The table below lists the work function and density of states near the Fermi level of 13 single layers, calculated with r2SCAN in GPAW. All structures were first relaxed with LDA, and the properties were then calculated on those geometries.

| crystal | work function (eV) | DOS within 0.2 eV of the Fermi level (states/eV per atom) |
|---|---|---|
| HfSnSe4 | 5.94 | 0.148 |
| In2SnTe4 | 5.04 | 0.208 |
| Nb2CS2 | 5.69 | 0.272 |
| TaWMoS6 | 5.89 | 0.299 |
| NbWMoS6 | 5.98 | 0.321 |
| TaSnSe4 | 5.30 | 0.376 |
| MoSnS4 | 5.84 | 0.376 |
| NbSnS4 | 5.63 | 0.419 |
| La2TeI2 | 3.72 | 0.437 |
| ReMoS4 | 4.60 | 0.457 |
| MnPTe3 | 4.24 | 0.569 |
| NiSBr | 5.35 | 0.587 |
| NbVS4 | 6.11 | 0.835 |

The density of states near the Fermi level ranges from 0.148 states/eV per atom for HfSnSe4 to 0.835 states/eV per atom for NbVS4. No consistent pattern links the density of states near the Fermi level to the work function among these crystals. Taking only the 5 crystals that contain tin, the density of states near the Fermi level averages 0.305 states/eV per atom, whereas the others average 0.472 states/eV per atom.